For this exercise, 11 crystals that contain tin were calculated with PBEsol in VASP, and the table gives their elastic constant C11 and Grüneisen parameter.

```
crystal                C11 (GPa)  Grüneisen parameter at 300 K
Cd2SnS3 (P-3m1)              116                          2.28
Cu3Sn (Cu3Au type)           177                          2.59
LuZnSn (half-Heusler)        118                          2.18
SiGe2Sn (P-4m2)              122                          0.64
Ag3Sn (Cu3Au type)           126                          2.78
ZrSnSe4 (I-4)                 18                          0.48
LuPd2Sn (Heusler)            155                          2.81
HfNi2Sn (Heusler)            212                          2.43
HfSnSe4 (I-4)                 19                          0.49
LiZnPtSn (F-43m)             121                          2.07
Si3Sn (R3m)                  136                          0.56
```

In this set, no crystal has a Grüneisen parameter above that of LuPd2Sn (2.81), and none has one below that of ZrSnSe4 (0.48). On the whole, a larger Grüneisen parameter goes with a higher elastic constant C11 in this table. A case that runs against it is Cd2SnS3, whose Grüneisen parameter of 2.28 exceeds the 0.56 of Si3Sn, while its elastic constant C11 of 116 GPa is lower than the value for Si3Sn, 136 GPa.